### Fermi velocity and density of states near the Fermi level for crystals of space group C2/m

For 13 crystals of space group C2/m, I calculated the Fermi velocity and density of states near the Fermi level with LDA, using FLEUR MaX-R8.1. The values are collected below. The crystal structures had been relaxed with PBEsol before these calculations. The mean atomic mass follows from the formula alone and was not calculated.

| crystal | mean atomic mass (u) | mean Fermi velocity (×10⁵ m/s) | DOS within 0.2 eV of the Fermi level (states/eV per atom) |
|---|---|---|---|
| AgPt2Ir | 172.56 | 2.75 | 1.36 |
| AgIrRu2 | 125.56 | 3.02 | 1.33 |
| CoCuAu2 | 129.10 | 2.59 | 1.09 |
| TiNbMo2 | 83.17 | 4.59 | 1.09 |
| Cu2AgIr | 106.80 | 4.01 | 0.66 |
| TaNbMo2 | 116.44 | 6.76 | 0.65 |
| Al3Ni | 34.91 | 6.70 | 0.46 |
| NbWMo2 | 117.16 | 7.46 | 0.46 |
| MgIn2 | 84.65 | 11.54 | 0.41 |
| GaInSbAs | 95.31 | 10.27 | 0.38 |
| Al3Cu | 36.12 | 11.09 | 0.35 |
| Al3Pt | 69.01 | 8.08 | 0.33 |
| Al3Ir | 68.29 | 6.05 | 0.31 |

Of the crystals listed, MgIn2 has the highest Fermi velocity, at 11.54 ×10⁵ m/s, while CoCuAu2 has the lowest, at 2.59 ×10⁵ m/s. Crystals with a higher Fermi velocity tend to have a lower density of states near the Fermi level, although the trend is not strict. An exception is MgIn2: its Fermi velocity (11.54 ×10⁵ m/s) is higher than that of Al3Ir (6.05 ×10⁵ m/s), yet its density of states near the Fermi level (0.41 states/eV per atom) is higher than that of Al3Ir (0.31 states/eV per atom). Of the crystals listed, 3 contain silver. Their mean Fermi velocity is 3.26 ×10⁵ m/s, while the others have a mean of 7.51 ×10⁵ m/s.